For 11 crystals that contain oxygen, we calculated the band gaps with PBE+D3, using CP2K, and the results are collected in the table below. Before these calculations, the structures had been relaxed with PBEsol. Unlike the other columns, the mean atomic mass comes from the formula rather than from the calculations.

```
crystal     structure  band gap (eV)  mean atomic mass (u)
Zn2AgBiO4      Pmc2_1          0.000                  64.0
CaCd3O4         Pm-3m          0.000                  55.2
MgIn2SnO6       P-6m2          0.000                  46.9
Zn2SnO3          Immm          0.000                  49.6
KLaCd2O4       P4/mmm          0.000                  58.4
Rb2NaAuO       P4/mmm          0.562                  81.4
Mg2Zn2CdO5        R3m          0.690                  37.2
SnO2           rutile          0.913                  50.2
Na4TeO5           P-1          2.003                  30.0
SiGeO4             Pc          4.550                  27.5
LiAlO2       P4_12_12          4.757                  16.5
```

The mean atomic mass and the band gap largely run against each other, so a higher mean atomic mass mostly comes with a smaller band gap. Compare Rb2NaAuO with CaCd3O4. The mean atomic mass is higher for Rb2NaAuO (81.4 u against 55.2 u), but the band gap of Rb2NaAuO is larger (0.562 eV against 0.000 eV). SnO2 and MgIn2SnO6 likewise do not follow the pattern: with a mean atomic mass of 50.2 u, SnO2 lies above MgIn2SnO6 at 46.9 u, but the band gap of SnO2, 0.913 eV, is larger than the 0.000 eV found for MgIn2SnO6. These results do not indicate whether each crystal can be made in practice, and some of the structures exist only on paper.